Values of volume per atom, formation energy and maximum atomic spin moment for 10 crystals that contain potassium are given below. They were computed with VASP 6.6.1 using PBE+U. The mean atomic mass listed for each crystal follows directly from its formula.

| crystal | structure | volume per atom (Å³) | formation energy (eV/atom) | max. spin moment of an atom (μB) | mean atomic mass (u) |
|---|---|---|---|---|---|
| KMnSO4 | Pnma | 17.1 | −1.83 | 4.72 | 27 |
| RbKFe2F8 | Pmmn | 15.6 | −2.85 | 4.40 | 32 |
| KLi3Fe4F12 | Pm | 12.3 | −2.77 | 3.79 | 26 |
| K2Hf4Cr2O13 | C2/m | 14.3 | −3.13 | 2.14 | 53 |
| KVS2O7 | P1 | 15.0 | −2.11 | 1.90 | 24 |
| KV3Ge2O9 | P6_3/mmc | 14.3 | −2.38 | 1.89 | 32 |
| KNi3F7 | Imma | 12.7 | −2.42 | 1.85 | 32 |
| K8Co2Cu3O10 | Cm | 17.6 | −1.40 | 1.82 | 34 |
| K2V4O9 | C2/m | 13.6 | −2.45 | 1.10 | 28 |
| K3VO3F2 | Fmm2 | 18.3 | −2.63 | 0.00 | 28 |

- In this table, maximum atomic spin moment does not follow mean atomic mass in any clear way.
- The largest maximum atomic spin moment in the table is that of KMnSO4 (4.72 μB), the smallest that of K3VO3F2 (0.00 μB).
- Mean maximum atomic spin moment: 1.22 μB for the 4 crystals that contain vanadium, 3.12 μB for the rest.